For 7 crystals of space group Pm-3m, we collect here the Debye temperature, Poisson's ratio and density as calculated with PET-OMAD-S using UPET 0.3.1.

| crystal | elastic Debye temperature (K) | Poisson's ratio | density (g/cm³) |
|---|---|---|---|
| CsK3H4 | 220 | 0.12 | 2.132 |
| La4SeS3 | 249 | 0.37 | 6.032 |
| K4Cl3F | 252 | 0.27 | 2.073 |
| NaLi3Br4 | 261 | 0.25 | 3.491 |
| Lu3InN | 296 | 0.23 | 10.911 |
| Lu3TiN4 | 556 | 0.17 | 11.064 |
| Ti3AlN4 | 933 | 0.24 | 5.133 |

Knowing the Poisson's ratio of a crystal here tells us little about its density. The Poisson's ratio spans from 0.12 for CsK3H4 up to 0.37 for La4SeS3.